This entry gives the calculated elastic constant C44 and band gap for 14 crystals that contain tin, obtained with PBE in the unnamed code.

```
crystal       structure  C44 (GPa)  band gap (eV)
GeSn               R-3m       22.0           0.00
SnAs          rock salt       23.5           0.00
GeSnTeSe            R3m       23.6           0.43
Hf2Sn2PI           P4mm       13.3           0.00
YSn3         Cu3Au type       26.4           0.00
TiNiSn     half-Heusler       65.6           0.45
CdSnP2            I-42d       39.1           0.25
Mg2HfSnO6            R3       90.6           3.68
Sr2TiSnO6        P4/mmm       91.6           1.90
HfZn2SnO6            R3       71.4           2.51
Si7Sn             P-43m       63.8           0.21
Ni2AgSn         Heusler       68.0           0.00
GeSn2N4           I-42d       90.5           0.34
Ni2AuSn         Heusler       60.8           0.00
```

Crystals with a larger band gap tend to have a higher elastic constant C44 as well, though not in every case. GeSnTeSe runs against this trend. Its band gap is larger than that of Ni2AgSn (0.43 eV against 0.00 eV), yet its elastic constant C44 is lower (23.6 GPa against 68.0 GPa). Among the crystals that contain oxygen, 3 in number, the band gap averages 2.70 eV. Among the rest it averages 0.15 eV.